# Results for crystals that contain scandium: formation energy and band gap

This section turns to 10 crystals that contain scandium, whose formation energy and band gap were computed with r2SCAN as implemented in VASP 6.6.1 and are listed in the table that follows. Unlike the other columns, the mean atomic mass is not calculated but simply follows from the formula of each crystal.

| crystal | formation energy (eV/atom) | mean atomic mass (u) | band gap (eV) |
|---|---|---|---|
| ScZrAg6 (P-6m2) | −0.06 | 97.9 | 0.000 |
| ScTaRu2Si2 (Pmn2_1) | −0.81 | 80.7 | 0.000 |
| Sc4InBAs6 (P3m1) | −0.62 | 62.9 | 0.182 |
| ScAlAs2 (P4/mmm) | −0.86 | 55.4 | 0.000 |
| K2ScTlCl6 (P4/mmm) | −1.90 | 54.0 | 0.000 |
| ScTi2AuO6 (I-42m) | −2.69 | 43.4 | 1.061 |
| Y2Sc4AlGaN8 (P1) | −1.70 | 35.4 | 0.957 |
| Sc2Al2InN5 (C2/c) | −1.34 | 32.9 | 2.003 |
| Sc4Al3N7 (R3m) | −1.82 | 25.6 | 0.678 |
| ScAlN2 (P4/nmm) | −1.75 | 25.0 | 0.639 |

The highest formation energy in the table is found for ScZrAg6, namely −0.06 eV/atom, and the lowest for ScTi2AuO6, namely −2.69 eV/atom. As a rough tendency, rather than a strict rule, the formation energy is higher for those crystals whose mean atomic mass is higher. K2ScTlCl6 runs against this tendency: its mean atomic mass of 54.0 u is higher than that of Sc2Al2InN5 (32.9 u), yet its formation energy, −1.90 eV/atom, is lower than the −1.34 eV/atom found for Sc2Al2InN5.